Calculated shear modulus and elastic constant C33 for crystals that contain nitrogen

For this report, 15 crystals that contain nitrogen were studied. Their shear modulus and elastic constant C33, as calculated with SevenNet-0 in SevenNet 0.13.0, are shown in the table.

| crystal | structure | shear modulus (GPa) | C33 (GPa) |
|---|---|---|---|
| TaNbN2 | P-6m2 | 152.1 | 766.99 |
| TaNb5N6 | P-6m2 | 87.5 | 476.83 |
| AlWN2 | P3m1 | 42.0 | 438.82 |
| Hf2MoCN2 | P-3m1 | 72.8 | 438.21 |
| Al4InN5 | R3m | 87.1 | 389.29 |
| Zr2NbCN2 | P-3m1 | 100.8 | 384.25 |
| TiNb3CN3 | R3m | 87.2 | 340.47 |
| Ge2SnN4 | R3m | 85.7 | 337.97 |
| ZrWN | P3m1 | 68.2 | 314.04 |
| ZrTiMoN3 | P3m1 | 57.7 | 308.24 |
| Y3AlN4 | R-3m | 74.1 | 298.62 |
| HfCdN2 | P3m1 | 48.4 | 238.80 |
| Hf2SN2 | P-3m1 | 49.0 | 226.93 |
| ZnIn6GeN8 | P3m1 | 50.6 | 201.03 |
| Sr6TeCN2 | P4/mmm | 22.6 | 88.95 |

The shear modulus ranges from 22.6 GPa for Sr6TeCN2 up to 152.1 GPa for TaNbN2. There is a general tendency for the elastic constant C33 and the shear modulus to rise together, so a higher elastic constant C33 usually comes with a higher shear modulus. AlWN2 and Y3AlN4 go against this tendency. AlWN2 has the higher elastic constant C33 of the two (438.82 GPa against 298.62 GPa), but its shear modulus (42.0 GPa) is lower than that of Y3AlN4 (74.1 GPa).